Below are 21 crystals that contain tungsten. Their density and mean nearest-neighbour distance come from calculations with MACE-MPA-0, run in MACE. Keep in mind that the mean atomic mass is fixed by the formula. It is not an outcome of the calculations.

\begin{tabular}{lrrrr}
\hline
crystal & structure & mean atomic mass (u) & density (g/cm³) & mean nearest-neighbour distance (Å) \\
\hline
PdPtW & Imm2 & 162 & 17.534 & 2.7461 \\
TaWSb2 & P-6m2 & 152 & 12.430 & 2.7559 \\
Nb3W4 & C2/m & 145 & 14.249 & 2.7862 \\
WMo & Pmmm & 140 & 14.656 & 2.7401 \\
NbW2Mo2 & Fmm2 & 130 & 13.281 & 2.7339 \\
HfWN & Cmmm & 125 & 14.844 & 2.1289 \\
In2W2PC & Amm2 & 107 & 10.536 & 2.4251 \\
W4GeC3 & P-43m & 106 & 11.310 & 2.1229 \\
TaWSi2 & Pmc2\_1 & 105 & 11.919 & 2.4875 \\
Ta3W2N5 & Amm2 & 98 & 15.621 & 2.1904 \\
WC & rock salt & 98 & 15.923 & 2.1696 \\
TaW3Si5 & Cm & 97 & 11.119 & 2.5561 \\
TaW3Si4Ge4 & Cm & 95 & 10.752 & 2.6462 \\
Fe3W & Cu3Au type & 88 & 12.553 & 2.5424 \\
TaWSi4 & P4/nmm & 80 & 9.458 & 2.6278 \\
Ta2WMoSi8 & Cmm2 & 72 & 8.585 & 2.6246 \\
FeCo2WP2 & Pmn2\_1 & 70 & 10.159 & 2.2339 \\
TiWCN & P4/mmm & 64 & 10.801 & 2.1452 \\
In6WO12 & R-3 & 56 & 7.228 & 2.0505 \\
Zn3WN4 & Pmn2\_1 & 55 & 7.222 & 1.9467 \\
TiW2Si2C5 & R3m & 53 & 7.397 & 1.9523 \\
\hline
\end{tabular}

On the whole, a higher mean atomic mass goes with a larger mean nearest-neighbour distance in this table. A few crystals may not follow this. HfWN and TaWSi4 go against this tendency. HfWN has the higher mean atomic mass of the two (125 u and 80 u), but its mean nearest-neighbour distance of 2.1289 Å is smaller than that of TaWSi4, which is 2.6278 Å. The same kind of exception appears for W4GeC3 and Ta2WMoSi8. Although W4GeC3 has the higher mean atomic mass of the two (106 u against 72 u), its mean nearest-neighbour distance of 2.1229 Å is smaller than that of Ta2WMoSi8, which is 2.6246 Å.